## Table of basal-plane product of resistivity and mean free path, maximum zone-centre phonon frequency without LO shift, c-axis Drude plasma energy and minimum optical phonon frequency for crystals of three elements

For 11 crystals of three elements we give the basal-plane product of resistivity and mean free path, maximum zone-centre phonon frequency without LO shift, c-axis Drude plasma energy and minimum optical phonon frequency. All values were computed with PBEsol using the unnamed code.

```
crystal,structure,basal-plane product of resistivity and mean free path (×10⁻¹⁶ Ω m²),"max. phonon at Γ, no LO shift (cm⁻¹)",c-axis Drude plasma energy (eV),min. optical phonon at Γ (cm⁻¹)
HfTa2C3,I4/mmm,9.4,653,7.02,139
CoNiSn2,P4/mmm,10.1,187,4.32,66
VSiGe,I4mm,11.3,335,4.03,220
TiTaAl2,P4/mmm,9.7,311,5.36,133
Cu2AgPt,P4mm,8.3,239,6.49,101
SrGa2Pt3,P6/mmm,36.9,243,8.66,49
TiPdSi,P4/nmm,7.3,446,2.98,123
InNiAu2,P4/mmm,8.8,175,4.96,60
CuPt4Ir,I422,18.4,321,4.63,-31
Ta2MoN3,P-6,11.6,673,4.07,142
Nb2SiC,P-6m2,15.3,636,2.56,160
```

At 673 cm⁻¹, the maximum zone-centre phonon frequency without LO shift of Ta2MoN3 is the highest in the table. That of InNiAu2, 175 cm⁻¹, is the lowest. Where the minimum optical phonon frequency is higher, the maximum zone-centre phonon frequency without LO shift is mostly higher too. Compare CoNiSn2 with CuPt4Ir: the minimum optical phonon frequency is 66 cm⁻¹ and -31 cm⁻¹ respectively, so CoNiSn2 has the higher minimum optical phonon frequency, yet its maximum zone-centre phonon frequency without LO shift is lower (187 cm⁻¹ against 321 cm⁻¹). The mean maximum zone-centre phonon frequency without LO shift is 546 cm⁻¹ over the 3 crystals that contain tantalum and 323 cm⁻¹ over the remainder.

A negative frequency in the table stands for an imaginary phonon mode, so the structure is not stable in the form considered.